## Table of electron affinity, mean nearest-neighbour distance, ionisation energy and band gap for films with (111) faces

For 8 films with (111) faces, the electron affinity, mean nearest-neighbour distance, ionisation energy and band gap were calculated with WC, using SIESTA, and are listed below.

```json
[
  {"crystal": "SrF2(111)", "crystal structure": "fluorite", "film": "10.0 Å", "electron affinity (eV)": 0.6, "mean nearest-neighbour distance (Å)": 2.4843, "ionisation energy (eV)": 7.423, "band gap (eV)": 6.856},
  {"crystal": "RbKS(111)", "crystal structure": "–", "film": "9 Å, K at the surface", "electron affinity (eV)": 0.7, "mean nearest-neighbour distance (Å)": 3.3021, "ionisation energy (eV)": 2.894, "band gap (eV)": 2.177},
  {"crystal": "Rb2S(111)", "crystal structure": "–", "film": "9 Å, Rb at the surface", "electron affinity (eV)": 0.3, "mean nearest-neighbour distance (Å)": 3.3129, "ionisation energy (eV)": 2.498, "band gap (eV)": 2.166},
  {"crystal": "RbNaS(111)", "crystal structure": "–", "film": "9 Å, Na at the surface", "electron affinity (eV)": 2.0, "mean nearest-neighbour distance (Å)": 3.2756, "ionisation energy (eV)": 3.739, "band gap (eV)": 1.693},
  {"crystal": "Si3Cl(111)", "crystal structure": "–", "film": "10 Å, H-capped, Cl at the surface", "electron affinity (eV)": 4.7, "mean nearest-neighbour distance (Å)": 2.2279, "ionisation energy (eV)": 5.590, "band gap (eV)": 0.860},
  {"crystal": "Si3F(111)", "crystal structure": "–", "film": "10 Å, H-capped, F at the surface", "electron affinity (eV)": 5.8, "mean nearest-neighbour distance (Å)": 2.0006, "ionisation energy (eV)": 6.589, "band gap (eV)": 0.832},
  {"crystal": "Si3Br(111)", "crystal structure": "–", "film": "10 Å, H-capped, Br at the surface", "electron affinity (eV)": 4.4, "mean nearest-neighbour distance (Å)": 2.3084, "ionisation energy (eV)": 5.159, "band gap (eV)": 0.793},
  {"crystal": "Ag2O(111)", "crystal structure": "Pn-3m", "film": "5.4 Å", "electron affinity (eV)": 4.7, "mean nearest-neighbour distance (Å)": 2.0657, "ionisation energy (eV)": 5.352, "band gap (eV)": 0.686}
]
```

Crystals with a larger electron affinity tend to have a smaller band gap. The tendency does not hold for Si3Cl(111) compared with Si3Br(111). Although the electron affinity of Si3Cl(111) is larger, at 4.7 eV against 4.4 eV, its band gap of 0.860 eV is larger than the 0.793 eV of Si3Br(111). For the 3 crystals that contain silicon, the mean band gap is 0.828 eV. The remaining entries average 2.716 eV. The band gap ranges from 0.686 eV for Ag2O(111) to 6.856 eV for SrF2(111).